This table reports calculated work function, density of states near the Fermi level and mean nearest-neighbour distance for 9 films with (100) faces. All values come from PBEsol calculations performed in Quantum ESPRESSO.

\begin{tabular}{lrrrrr}
\hline
crystal & crystal structure & film & work function (eV) & DOS within 0.2 eV of the Fermi level (states/eV per atom) & mean nearest-neighbour distance (Å) \\
\hline
VS2(100) & rutile & 14.2 Å & 5.77 & 0.80 & 2.242 \\
Ca2CuCl2O2(100) & I4/mmm & 3.8 Å & 5.35 & 0.20 & 2.252 \\
Ni2SiGe(100) & – & 9 Å, Ge at the surface & 4.67 & 0.38 & 2.330 \\
MoP2(100) & Cmc2\_1 & 9.4 Å & 4.42 & 0.58 & 2.261 \\
NbVO4(100) & I-4m2 & 7.7 Å & 4.41 & 0.54 & 1.899 \\
FeCo(100) & Cmmm & 4.2 Å & 4.08 & 1.39 & 2.373 \\
Sc3CoC4(100) & Immm & 5.1 Å & 3.92 & 0.88 & 1.815 \\
BaCoNiAs2(100) & I-4m2 & 7.9 Å & 3.58 & 0.67 & 2.471 \\
Zr4CN(100) & Cmmm & 7.6 Å & 3.50 & 0.76 & 2.239 \\
\hline
\end{tabular}

The mean nearest-neighbour distance ranges from 1.815 Å for Sc3CoC4(100) to 2.471 Å for BaCoNiAs2(100). For the crystals listed, mean nearest-neighbour distance and density of states near the Fermi level appear to be unrelated, at least in any clear way.